We report here the minimum optical phonon frequency, Debye temperature and Young's modulus of 12 crystals that contain copper. Each value comes from a PET-MAD-S 1.6 calculation run in UPET.

```
crystal,structure,min. optical phonon at Γ (cm⁻¹),elastic Debye temperature (K),Young's modulus (GPa)
MgCu3Se2S2,P3m1,43.3,243,48
AlGaCuSe4,I-4,79.5,230,49
InCuSe2,Pmn2_1,42.0,213,52
CuAuSn2,P-3m1,69.5,203,75
Cu3AuSn4,C2/m,48.0,217,75
ZnCuAu,Imma,-60.8,213,80
CuPdSnSb,P3m1,100.1,236,84
CaZn2Cu3,Cmmm,105.0,326,100
LiCuAu,Imma,57.8,274,103
Be2AlCuS4,I-42m,118.5,519,121
Al2CuPt,P3m1,88.2,320,130
Ti3Cu,Pm-3n,141.6,432,151
```

There is a general tendency for the Debye temperature to be higher in crystals whose minimum optical phonon frequency is higher. Against this trend, CuAuSn2 has a higher minimum optical phonon frequency than MgCu3Se2S2 (69.5 cm⁻¹ versus 43.3 cm⁻¹), and still the Debye temperature of CuAuSn2 is lower: 203 K against 243 K. The mean Debye temperature is 262 K for the crystals outside the group of 3 that contain aluminium, and 356 K within that group. The Debye temperature ranges from 203 K for CuAuSn2 to 519 K for Be2AlCuS4.

When reading the phonon table, treat each negative frequency as an imaginary one. A structure with an imaginary frequency is not stable in this form.